**Calculated work function, density of states near the Fermi level, mean nearest-neighbour distance and surface energy of films with (001) faces that contain bismuth**

For this entry we calculated the work function, density of states near the Fermi level, mean nearest-neighbour distance and surface energy of 8 films with (001) faces that contain bismuth, using PBEsol as implemented in GPAW 26.7.0.

| crystal | crystal structure | film | work function (eV) | DOS within 0.2 eV of the Fermi level (states/eV per atom) | mean nearest-neighbour distance (Å) | surface energy (J/m²) |
|---|---|---|---|---|---|---|
| GaRu2Bi(001) | P2_1 | 10.1 Å | 4.292 | 1.044 | 2.567 | 1.0 |
| NaYBi(001) | I4/mmm | 8.3 Å | 3.144 | 0.598 | 3.299 | 0.2 |
| LuBi(001) | rock salt | 15.3 Å | 4.079 | 0.152 | 3.025 | 0.6 |
| ScBi(001) | rock salt | 8.9 Å | 4.085 | 0.217 | 2.914 | 0.6 |
| YBi(001) | rock salt | 18.7 Å | 4.128 | 0.133 | 3.086 | 0.6 |
| CaBi2(001) | Cmcm | 11.3 Å | 3.821 | 0.607 | 3.200 | 0.6 |
| PtBi2(001) | Pa-3 | 13.4 Å | 4.146 | 0.392 | 2.728 | 0.7 |
| ZnBi(001) | Pbca | 12.4 Å | 4.144 | 0.192 | 2.644 | 0.2 |

Of all the entries, GaRu2Bi(001) has the largest work function, at 4.292 eV, and NaYBi(001) has the smallest, at 3.144 eV. The work function and the mean nearest-neighbour distance mostly move in opposite directions here, with a few crystals out of step. An exception to watch for is YBi(001). Its work function of 4.128 eV is above the 4.079 eV of LuBi(001), and still its mean nearest-neighbour distance (3.086 Å) is larger than that of LuBi(001) (3.025 Å).